### Sulfur vacancies: outward shift of the neighbours, defect formation energy and gap between filled and empty levels

This section collects outward shift of the neighbours, defect formation energy and gap between filled and empty levels for 8 sulfur vacancies. The values are results of PBEsol calculations carried out with GPAW.

| crystal | crystal structure | defect | mean outward shift of neighbours (Å) | defect formation energy (eV) | gap between filled and empty levels (eV) |
|---|---|---|---|---|---|
| Mo3Te2S4 | – | S vacancy (site 1 of 4), sheet, cell of 26 atoms | 0.0 | 2.849 | 0.872 |
| LiGaS2 | Pna2_1 | S vacancy (site 2 of 2), cell of 31 atoms | 0.1 | 2.679 | 2.374 |
| ZnS | I-4m2 | S vacancy, −1% biaxial strain in the (001) plane, cell of 31 atoms | -0.3 | 3.699 | 2.255 |
| Na6LiAgS4 | C2/m | S vacancy (next to 1 Li), cell of 23 atoms | 0.1 | 3.934 | 0.439 |
| In2CS | R3m | S vacancy, cell of 27 atoms | -0.2 | 2.392 | 0.303 |
| Ge5Te3S2 | Cm | S vacancy (site 1 of 2), cell of 29 atoms | -0.1 | 2.271 | 0.000 |
| PbS2 | I4/mcm | S vacancy, cell of 23 atoms | -0.2 | 0.588 | 0.000 |
| Cd3Se2S | P3m1 | S vacancy (site 1 of 2), cell of 35 atoms | -0.4 | 2.813 | 0.825 |

In this table, the defect formation energy and the outward shift of the neighbours show no clear relation to each other. The defect formation energy is almost equal for the S vacancy in Mo3Te2S4 (2.849 eV) and the S vacancy in Cd3Se2S (2.813 eV), whereas the outward shift of the neighbours is 0.0 Å for the former and -0.4 Å for the latter.

All defects considered are neutral. Their energies are given for atoms exchanged with the pure elements.